Films with (11-20) faces and their computed mean nearest-neighbour distance and surface energy

For 8 films with (11-20) faces, the following table gives the mean nearest-neighbour distance and surface energy. These values come from calculations with PET-MAD-S 1.6, carried out in UPET.

\begin{tabular}{lrrrr}
\hline
crystal & crystal structure & film & mean nearest-neighbour distance (Å) & surface energy (J/m²) \\
\hline
BaSi2(11-20) & P6/mmm & 8.2 Å & 2.74 & 0.40 \\
Sn2SeS(11-20) & R-3m & 10.5 Å & 2.78 & 0.42 \\
Si2GeC(11-20) & R3m & 6.8 Å & 2.04 & 0.71 \\
AlAg(11-20) & WC type & 7.3 Å & 2.71 & 1.03 \\
PtRh(11-20) & R-3m & 9.7 Å & 2.65 & 2.34 \\
TaNbN2(11-20) & P-6m2 & 8.9 Å & 2.13 & 2.55 \\
RuMo(11-20) & WC type & 6.8 Å & 2.61 & 2.90 \\
ZrTi3N4(11-20) & R-3m & 6.1 Å & 2.03 & 2.93 \\
\hline
\end{tabular}

As a tendency, the crystals whose mean nearest-neighbour distance is larger show a lower surface energy, even if a few do not fit. PtRh(11-20) and Si2GeC(11-20) run against this tendency. PtRh(11-20) has the larger mean nearest-neighbour distance (2.65 Å against 2.04 Å), while its surface energy of 2.34 J/m² is higher than the 0.71 J/m² of Si2GeC(11-20). Sn2SeS(11-20) stands out with a mean nearest-neighbour distance of 2.78 Å, the largest in the table, while the mean nearest-neighbour distance of ZrTi3N4(11-20), at 2.03 Å, is the smallest.